**Computed elastic constant C33, Young's modulus and elastic constant C12 for crystals of space group P-6m2**

The elastic constant C33, Young's modulus and elastic constant C12 shown here for 14 crystals of space group P-6m2 were not measured but calculated, with PET-OMat-S as implemented in UPET.

\begin{tabular}{lrrr}
\hline
crystal & C33 (GPa) & Young's modulus (GPa) & C12 (GPa) \\
\hline
W5Mo2N7 & 560 & 355 & 211 \\
Al5GaN6 & 217 & 273 & 177 \\
NbCrN2 & 671 & 410 & 148 \\
CoCuPt2 & 330 & 215 & 145 \\
Ni7Sn4 & 239 & 121 & 144 \\
Al6CoRh & 254 & 133 & 139 \\
LiMgCo12P8 & 285 & 252 & 120 \\
TiNi6Si3Ge3 & 343 & 191 & 109 \\
Co3Au3Sn2 & 177 & 54 & 105 \\
Cr3Ge2 & 154 & 152 & 97 \\
Co2SeS & 174 & 93 & 76 \\
Ti4AlPbC2 & 249 & 221 & 71 \\
Ti2BrN & 273 & 239 & 64 \\
LiLaAg & 36 & 27 & 35 \\
\hline
\end{tabular}

The highest Young's modulus in the table was found for NbCrN2 (410 GPa), the lowest for LiLaAg (27 GPa). In most cases, a higher Young's modulus was accompanied by a higher elastic constant C33.

A comparison of Al5GaN6 and TiNi6Si3Ge3 gave a contrary result: Al5GaN6 had a higher Young's modulus (273 GPa, against 191 GPa for TiNi6Si3Ge3), but its elastic constant C33 was lower (217 GPa, against 343 GPa). Among the crystals in the table, 4 contain nitrogen. Their mean Young's modulus was 319 GPa, while that of the others was 146 GPa.